### Table of effective electron mass, band gap and effective hole mass, crystals of space group Pm

Calculated values of effective electron mass, band gap and effective hole mass follow for 7 crystals of space group Pm. Method: vdW-DF-C09. Program: SIESTA. All geometries come from a prior relaxation with PBEsol. The mean atomic mass is not a calculated result. It follows from the formula.

| crystal | electron mass (mₑ) | band gap (eV) | hole mass (mₑ) | mean atomic mass (u) |
|---|---|---|---|---|
| ZrSi5N8 | 1.155 | 2.56 | 1.2 | 25 |
| ZrHfTiGeO8 | 0.795 | 1.83 | 1.8 | 43 |
| Cs3RbBa4I12 | 0.734 | 3.96 | 1.1 | 128 |
| Si5GeN8 | 0.509 | 3.97 | 1.0 | 23 |
| Ga3AlN4 | 0.209 | 2.47 | 0.5 | 37 |
| Ga5In3P8 | 0.141 | 1.12 | 0.2 | 59 |
| Ga5In3N8 | 0.096 | 0.81 | 0.3 | 50 |

- The effective hole mass ranges from 0.2 mₑ for Ga5In3P8 to 1.8 mₑ for ZrHfTiGeO8.
- The trend is positive. Crystals whose effective electron mass is larger usually show a larger effective hole mass.
- Compare ZrSi5N8 and ZrHfTiGeO8. Effective electron mass: 1.155 mₑ and 0.795 mₑ. Effective hole mass: 1.2 mₑ and 1.8 mₑ. So ZrSi5N8 has the larger effective electron mass but the smaller effective hole mass.
- Grouped by whether they contain gallium: mean effective hole mass is 0.3 mₑ for the 3 that do and 1.3 mₑ for those that do not.